# Maximum atomic spin moments of crystals of space group Cmmm

Calculations with revPBE, run in FLEUR MaX-R8.1, provide the maximum atomic spin moments of the 13 crystals of space group Cmmm in the table below. Before these calculations, the crystal structures were relaxed with PBEsol. The formula alone fixes the mean atomic mass, so this column does not depend on the calculations.

| crystal | max. spin moment of an atom (μB) | mean atomic mass (u) |
|---|---|---|
| CoAg3 | 1.84 | 95.6 |
| FeCuCl4 | 3.69 | 43.5 |
| Ni3Pd | 0.77 | 70.6 |
| Mn2NiPt | 3.61 | 90.9 |
| YCo3Ni2 | 1.53 | 63.8 |
| FeCo | 2.61 | 57.4 |
| YCo4Ni | 1.56 | 63.9 |
| MnCuCl4 | 4.05 | 43.4 |
| YCoNi4 | 1.45 | 63.8 |
| NiAg | 0.30 | 83.3 |
| NbVO4 | 1.37 | 34.6 |
| NiCuCl4 | 1.19 | 44.0 |
| Co2NiPt | 1.75 | 92.9 |

We find no clear pattern between the maximum atomic spin moment and the mean atomic mass in these crystals. Of all entries, MnCuCl4 has the largest maximum atomic spin moment, at 4.05 μB, and NiAg the smallest maximum atomic spin moment, at 0.30 μB. Crystals that contain copper, 3 in this table, reach a mean maximum atomic spin moment of 2.98 μB, while the others average 1.68 μB.